The band gaps of crystals of space group P4/nbm

Here we compare 10 crystals of space group P4/nbm by their band gaps. The values are not measured but calculated, with PBE in CP2K 2026.2. The crystal structures had been relaxed beforehand with another method, PBEsol. The column for mean atomic mass is included for comparison. It is fixed by the formula rather than obtained from the calculations.

| crystal | mean atomic mass (u) | band gap (eV) |
|---|---|---|
| YNbO4 | 40.97 | 3.64 |
| LaLuAl2O6 | 46.38 | 3.43 |
| Na2SrV4O12 | 27.86 | 2.99 |
| LaAl2BiO6 | 49.78 | 2.81 |
| LaScAl2O6 | 33.38 | 2.76 |
| BiVO4 | 53.99 | 1.28 |
| PtPb4 | 204.78 | 0.00 |
| SrCaRu2O6 | 42.58 | 0.00 |
| PtGe4 | 97.12 | 0.00 |
| Ga4In | 78.74 | 0.00 |

Averaged over the 7 crystals that contain oxygen, the band gap is 2.42 eV. Over the remaining crystals it is 0.00 eV. Crystals with a higher mean atomic mass mostly have a smaller band gap. Compare LaLuAl2O6 with LaScAl2O6. The mean atomic mass of LaLuAl2O6 is 46.38 u, that of LaScAl2O6 33.38 u, and yet the band gap of LaLuAl2O6 (3.43 eV) is larger than that of LaScAl2O6 (2.76 eV).